Change in volume per atom, maximum gap near the Fermi level, substitution energy and distance to the site's neighbours of niobium-doped crystals

Listed below are 8 niobium-doped crystals with their change in volume per atom, maximum gap near the Fermi level, substitution energy and distance to the site's neighbours, as computed with PBEsol in the unnamed code.

```
crystal	crystal structure	defect	change in volume (%)	max. gap near the Fermi level (eV)	substitution energy (eV)	mean distance to neighbours (Å)
Zr3GeO8	I-42m	Nb-doped, cell of 24 atoms	-1.016	3.0	3.36	2.17
ZrHfSiGeO8	I-4	Nb-doped, cell of 48 atoms	-0.543	3.1	3.53	2.17
LiTaO3	R3c	Nb-doped, cell of 40 atoms	1.091	2.5	3.24	2.16
ScTaO4	P2/c	Nb-doped, cell of 24 atoms	-0.061	3.8	0.65	2.00
LiLaTi2O6	Pmm2	Nb-doped, cell of 40 atoms	0.821	2.0	1.44	1.97
CaV2O6	C2/m	Nb-doped, cell of 27 atoms	2.458	2.8	-0.74	1.93
K3NaSe2O8	P-3m1	Nb-doped, cell of 42 atoms	2.153	3.7	-3.41	1.84
BiVO4	I4_1/amd	Nb-doped, cell of 36 atoms	1.588	2.3	-0.18	1.84
```

The substitution energy ranges from -3.41 eV for Nb-doped K3NaSe2O8 to 3.53 eV for Nb-doped ZrHfSiGeO8. The substitution energy and the distance to the site's neighbours tend to increase together across the table. Although Nb-doped LiLaTi2O6 has a higher substitution energy than Nb-doped ScTaO4 (1.44 eV and 0.65 eV), its distance to the site's neighbours of 1.97 Å is smaller than the 2.00 Å of Nb-doped ScTaO4. All defects are neutral, and their energies refer to atoms exchanged with the pure elements.